Using VASP 6.6.1 with PBE, I calculated the density and volume per atom of 8 crystals of space group Fm-3m, and these are the values. The mean atomic mass is not a calculated result but follows from the formula.

```
crystal  density (g/cm³)  volume per atom (Å³)  mean atomic mass (u)
Sr3Bi                4.7                  42.0                 118.0
Co3Bi               11.2                  14.3                  96.4
Ti3Se                5.7                  16.2                  55.6
NaSc7                2.8                  25.2                  42.2
K                    0.7                  88.2                  39.1
PbH6                 5.9                   8.6                  30.5
NaS3                 2.7                  18.3                  29.8
Mg3C                 2.1                  17.0                  21.2
```

The largest volume per atom I found is that of K (88.2 Å³). The smallest volume per atom is that of PbH6 (8.6 Å³). Broadly, the density falls as the volume per atom rises across the table, though not in every case. This does not hold for Sr3Bi and Mg3C. With 42.0 Å³ against 17.0 Å³, Sr3Bi has the larger volume per atom, yet its density is higher: 4.7 g/cm³ against 2.1 g/cm³. Since density is the mean atomic mass divided by the volume per atom, Sr3Bi can be denser than Mg3C despite its larger volume per atom. Its atoms are heavier on average, 118.0 u against 21.2 u. PBE usually gives volumes slightly larger than measured ones, and so densities that are slightly too low.